# Crystals of space group Cm that contain nitrogen, calculated Young's modulus, longitudinal speed of sound and Debye temperature

Below are Young's modulus, longitudinal speed of sound and Debye temperature of 11 crystals of space group Cm that contain nitrogen, all computed with SevenNet-0 in SevenNet 0.13.0.

| crystal | Young's modulus (GPa) | longitudinal speed of sound (km/s) | elastic Debye temperature (K) |
|---|---|---|---|
| Al4In4P7N | 74.8 | 5.38 | 326.1 |
| Y3Al3In2N8 | 106.5 | 6.03 | 389.4 |
| YAlInN3 | 130.0 | 6.19 | 420.2 |
| ZrSiN2O | 135.9 | 6.78 | 514.1 |
| HfSiN2O | 148.6 | 5.62 | 433.4 |
| TiSiN2O | 150.8 | 8.19 | 619.6 |
| Al3Ga4InN8 | 230.1 | 7.63 | 606.6 |
| YSc4AlInN7 | 255.7 | 7.97 | 643.9 |
| YSc4Al2N7 | 269.8 | 8.69 | 724.3 |
| Sc3Al2InN6 | 283.3 | 8.54 | 707.6 |
| NbW2CN2 | 319.5 | 6.15 | 460.4 |

As Young's modulus rises, Debye temperature mostly rises too. Compare NbW2CN2 with TiSiN2O. With 319.5 GPa, NbW2CN2 has the higher Young's modulus (against 150.8 GPa), yet its Debye temperature of 460.4 K is lower than the 619.6 K of TiSiN2O. Such calculations say nothing about whether every one of these crystals can be made, and some have been described only on paper.